**Crystals of space group Immm: mean nearest-neighbour distance, transverse speed of sound, bulk modulus and Poisson's ratio**

The following table gives calculated values of mean nearest-neighbour distance, transverse speed of sound, bulk modulus and Poisson's ratio for 13 crystals of space group Immm. All calculations used PBEsol and were run in the unnamed plane-wave code.

| crystal | mean nearest-neighbour distance (Å) | transverse speed of sound (km/s) | bulk modulus (GPa) | Poisson's ratio |
|---|---|---|---|---|
| Lu2Se3 | 2.7668 | 2.0 | 46 | 0.235 |
| Sc2Se3 | 2.6660 | 2.7 | 50 | 0.224 |
| Pb3SeS2 | 2.9554 | 2.0 | 58 | 0.269 |
| Sn3PbSeS3 | 2.8975 | 2.3 | 60 | 0.274 |
| Mn2ZnS3 | 2.4863 | 3.0 | 67 | 0.239 |
| MgZn3F8 | 2.0096 | 2.9 | 107 | 0.338 |
| La2TaN3O | 2.1342 | 3.4 | 191 | 0.285 |
| Lu2WMoO8 | 1.9735 | 3.0 | 193 | 0.322 |
| NbWSi2 | 2.5445 | 2.9 | 203 | 0.329 |
| Sc4GaN5 | 2.1940 | 5.4 | 213 | 0.224 |
| Ti2SiGeO8 | 1.8459 | 5.3 | 240 | 0.266 |
| Hf3CN2 | 2.2603 | 3.7 | 272 | 0.220 |
| Ru3WO8 | 1.9259 | 3.4 | 274 | 0.349 |

Crystals with a higher bulk modulus tend to have a higher transverse speed of sound as well. Compare Ru3WO8 and Sc4GaN5: the bulk modulus is 274 GPa for Ru3WO8 and 213 GPa for Sc4GaN5, so Ru3WO8 has the higher bulk modulus. Its transverse speed of sound, however, is lower: 3.4 km/s against 5.4 km/s. The mean transverse speed of sound is 2.2 km/s over the 4 crystals that contain selenium and 3.7 km/s over the rest.